## Crystals that contain sulfur: elastic constant C13, elastic constant C12, volume per atom and elastic constant C33

The table lists the elastic constant C13, elastic constant C12, volume per atom and elastic constant C33 of 8 crystals that contain sulfur. All values were calculated with PBE in VASP 6.6.1.

| crystal | C13 (GPa) | C12 (GPa) | volume per atom (Å³) | C33 (GPa) |
|---|---|---|---|---|
| SiS2 (I-42d) | 22.8 | -3 | 23.12 | 47 |
| ZnHgSeS (R3m) | 34.8 | 38 | 25.22 | 97 |
| Be3HgSeS3 (P3m1) | 39.3 | 43 | 17.73 | 182 |
| YAgS2 (R-3m) | 44.8 | 53 | 21.56 | 73 |
| AlAuS2 (P6_3/mmc) | 48.0 | 35 | 19.83 | 314 |
| LaYS3 (P3m1) | 48.8 | 65 | 25.15 | 64 |
| CdZnS2 (I-42d) | 51.4 | 52 | 22.93 | 77 |
| Nb4CS2N (P-3m1) | 149.9 | 154 | 13.73 | 314 |

ZnHgSeS has the largest volume per atom, 25.22 Å³. Nb4CS2N has the smallest volume per atom, 13.73 Å³. Crystals with a higher elastic constant C33 tend to have a smaller volume per atom. Compare ZnHgSeS with SiS2. The elastic constant C33 of ZnHgSeS is higher, at 97 GPa against 47 GPa. But its volume per atom is larger, at 25.22 Å³ against 23.12 Å³.